The gap between filled and empty levels and defect formation energy given here for 13 point defects in crystals that contain germanium were obtained by calculation, using r2SCAN as implemented in GPAW.

| crystal | crystal structure | defect | gap between filled and empty levels (eV) | defect formation energy (eV) |
|---|---|---|---|---|
| Ge7Te6Se | R3 | Ge vacancy (site 3 of 3), cell of 27 atoms | 0.00 | 0.4 |
| BaAlGeF | P4/nmm | Cu interstitial, cell of 33 atoms | 0.00 | 1.8 |
| Si3Ge3N8 | P-6 | Si-on-N antisite (next to 2 Ge and 1 Si), cell of 28 atoms | 0.00 | 6.3 |
| TiSi2GeO8 | Immm | Si vacancy, cell of 35 atoms | 0.04 | 14.4 |
| Si2GeSnO8 | Cmm2 | O vacancy (next to 1 Ge, 1 Si and 1 Sn), cell of 23 atoms | 2.41 | 4.9 |
| SiGe | Imm2 | Si-on-Ge antisite (next to 3 Ge and 1 Si), cell of 32 atoms | 0.70 | 0.0 |
| SiGe3 | P2_1/m | Ge-on-Si antisite, cell of 32 atoms | 0.28 | 0.1 |
| Si4Ge3 | Cm | Si-on-Ge antisite (site 1 of 6), cell of 28 atoms | 0.75 | 0.0 |
| Si6Ge5C | Cm | Si vacancy (site 3 of 4), cell of 35 atoms | 0.00 | 2.1 |
| Si10GeSn | Cm | Si vacancy (site 2 of 10), cell of 35 atoms | 0.00 | 1.9 |
| SiGe5N8 | I-4 | Ge vacancy (site 1 of 2), cell of 27 atoms | 0.65 | 8.1 |
| SiGe5 | P-3m1 | Si vacancy, cell of 35 atoms | 0.00 | 3.1 |
| Si3Ge4Sn3 | Cm | Sn-on-Ge antisite (next to 2 Ge, 1 Si and 1 Sn), cell of 30 atoms | 0.39 | 0.1 |

Among the crystals, 3 contain tin. Their mean gap between filled and empty levels is 0.93 eV, compared with 0.24 eV for the others. The gap between filled and empty levels does not follow the defect formation energy in any clear way here. The defects are neutral, and their energies are for atoms exchanged with the pure elements.